# Computed surface energy and mean nearest-neighbour distance of selected films with (11-20) faces

Values of surface energy and mean nearest-neighbour distance were computed with PET-OMat-S+D3(BJ) in UPET for 21 films with (11-20) faces. They are listed below.

```json
[
  {"crystal": "BaSrO2(11-20)", "crystal structure": "R-3m", "film": "7.6 Å", "surface energy (J/m²)": 1.0, "mean nearest-neighbour distance (Å)": 2.42},
  {"crystal": "CdHgS2(11-20)", "crystal structure": "P3m1", "film": "6.2 Å", "surface energy (J/m²)": 0.4, "mean nearest-neighbour distance (Å)": 2.48},
  {"crystal": "Al5As2P3(11-20)", "crystal structure": "R3m", "film": "7.9 Å", "surface energy (J/m²)": 1.0, "mean nearest-neighbour distance (Å)": 2.36},
  {"crystal": "ZnCdTe2(11-20)", "crystal structure": "P3m1", "film": "6.8 Å", "surface energy (J/m²)": 0.4, "mean nearest-neighbour distance (Å)": 2.68},
  {"crystal": "Cd2HgTe2Se(11-20)", "crystal structure": "P3m1", "film": "6.8 Å", "surface energy (J/m²)": 0.3, "mean nearest-neighbour distance (Å)": 2.72},
  {"crystal": "Cd5Te4Se(11-20)", "crystal structure": "R3m", "film": "9.1 Å", "surface energy (J/m²)": 0.4, "mean nearest-neighbour distance (Å)": 2.74},
  {"crystal": "AlGaCu2O4(11-20)", "crystal structure": "P-3m1", "film": "4.4 Å", "surface energy (J/m²)": 1.5, "mean nearest-neighbour distance (Å)": 1.83},
  {"crystal": "Al2GaAsP2(11-20)", "crystal structure": "P3m1", "film": "5.9 Å", "surface energy (J/m²)": 1.1, "mean nearest-neighbour distance (Å)": 2.36},
  {"crystal": "GaInSb2(11-20)", "crystal structure": "R3m", "film": "6.8 Å", "surface energy (J/m²)": 0.6, "mean nearest-neighbour distance (Å)": 2.71},
  {"crystal": "Ga2BAs3(11-20)", "crystal structure": "P3m1", "film": "5.8 Å", "surface energy (J/m²)": 0.7, "mean nearest-neighbour distance (Å)": 2.25},
  {"crystal": "CuAuI2(11-20)", "crystal structure": "P3m1", "film": "4.4 Å", "surface energy (J/m²)": 0.2, "mean nearest-neighbour distance (Å)": 2.55},
  {"crystal": "NaCoO2(11-20)", "crystal structure": "R-3m", "film": "8.7 Å", "surface energy (J/m²)": 1.6, "mean nearest-neighbour distance (Å)": 2.00},
  {"crystal": "GaAlP2(11-20)", "crystal structure": "R3m", "film": "7.7 Å", "surface energy (J/m²)": 1.1, "mean nearest-neighbour distance (Å)": 2.34},
  {"crystal": "GaAlN2(11-20)", "crystal structure": "P3m1", "film": "4.8 Å", "surface energy (J/m²)": 2.4, "mean nearest-neighbour distance (Å)": 1.85},
  {"crystal": "MgCdSe2(11-20)", "crystal structure": "P3m1", "film": "6.5 Å", "surface energy (J/m²)": 0.5, "mean nearest-neighbour distance (Å)": 2.56},
  {"crystal": "MgZn2Cd2Te5(11-20)", "crystal structure": "R3m", "film": "8.9 Å", "surface energy (J/m²)": 0.4, "mean nearest-neighbour distance (Å)": 2.68},
  {"crystal": "Y3AlN4(11-20)", "crystal structure": "R-3m", "film": "8.3 Å", "surface energy (J/m²)": 2.3, "mean nearest-neighbour distance (Å)": 2.17},
  {"crystal": "AlGa2In2P5(11-20)", "crystal structure": "R3m", "film": "6.0 Å", "surface energy (J/m²)": 0.9, "mean nearest-neighbour distance (Å)": 2.40},
  {"crystal": "Al2GaN3(11-20)", "crystal structure": "P3m1", "film": "4.7 Å", "surface energy (J/m²)": 2.6, "mean nearest-neighbour distance (Å)": 1.83},
  {"crystal": "LiGdSe2(11-20)", "crystal structure": "R-3m", "film": "8.1 Å", "surface energy (J/m²)": 1.0, "mean nearest-neighbour distance (Å)": 2.62},
  {"crystal": "GaAlSb2(11-20)", "crystal structure": "R3m", "film": "6.6 Å", "surface energy (J/m²)": 0.7, "mean nearest-neighbour distance (Å)": 2.67}
]
```

The highest surface energy in the table is that of Al2GaN3(11-20), 2.6 J/m², and the lowest is that of CuAuI2(11-20), 0.2 J/m². Crystals with a larger mean nearest-neighbour distance mostly have a lower surface energy. One exception is GaInSb2(11-20). Its mean nearest-neighbour distance is larger than that of CuAuI2(11-20) (2.71 Å against 2.55 Å), but its surface energy, 0.6 J/m², is higher than that of CuAuI2(11-20), 0.2 J/m². The same kind of exception occurs for GaAlSb2(11-20) and CdHgS2(11-20). Although GaAlSb2(11-20) has the larger mean nearest-neighbour distance of the two (2.67 Å against 2.48 Å), its surface energy is higher: 0.7 J/m² against 0.4 J/m². The mean surface energy is 2.4 J/m² for the 3 crystals that contain nitrogen and 0.8 J/m² for all other crystals in the table.